Calculated volume per atom and density for crystals that contain hafnium

For 16 crystals that contain hafnium, the table gives the volume per atom and density as calculated in VASP 6.6.1 at the r2SCAN level. Unlike the other columns, the mean atomic mass is fixed by the formula alone. The calculations do not tell us if every crystal here can be made. Some of them have not been made and exist only on paper.

```
crystal        structure  volume per atom (Å³)  density (g/cm³)  mean atomic mass (u)
ScHf5              P-62m                22.457             11.6                156.23
HfCl2           fluorite                19.919              6.9                 83.13
Hf3Ti2Si3       P6_3/mcm                16.911              8.8                 89.43
HfTiSiGe              Pm                16.427              8.3                 81.77
HfNbAlC           P6_3mc                15.398              8.4                 77.60
HfTi7Si7Ge            Pm                15.201              5.3                 48.92
HfNiRuSi2           Cccm                14.330              9.1                 78.88
HfMoN2O2            C2/m                13.809              6.7                 55.74
ZrHfCo2Ni2Si4       C2/m                13.288              7.7                 61.73
Zr2Hf4C5N             Cm                12.504             10.7                 80.87
Hf4C3O              R-3m                12.312             12.9                 95.75
Zr3HfCN3             R3m                12.192              8.6                 63.27
Hf2NbN3           I4/mmm                11.288             12.1                 81.98
HfTaNbN3            Amm2                11.137             12.3                 82.39
HfTa4W2C7            R3m                11.076             14.5                 96.72
ZrHfMo4N6           P312                10.638              9.6                 61.46
```

HfTa4W2C7 has the highest density in the table, 14.5 g/cm³, and HfTi7Si7Ge has the lowest density, 5.3 g/cm³. There is a tendency for the mean atomic mass to be higher when the density is higher. ZrHfMo4N6 and HfCl2 go against this tendency. ZrHfMo4N6 has the higher density (9.6 g/cm³ against 6.9 g/cm³), yet its mean atomic mass is lower: 61.46 u against 83.13 u. Comparing HfCl2 with ZrHfMo4N6, the heavier atoms point to a higher density for HfCl2. The larger volume per atom of HfCl2, 19.919 Å³ against 10.638 Å³, reverses this and makes HfCl2 the less dense crystal. The 3 crystals that contain titanium have a mean density of 7.5 g/cm³, the others a mean of 10.1 g/cm³.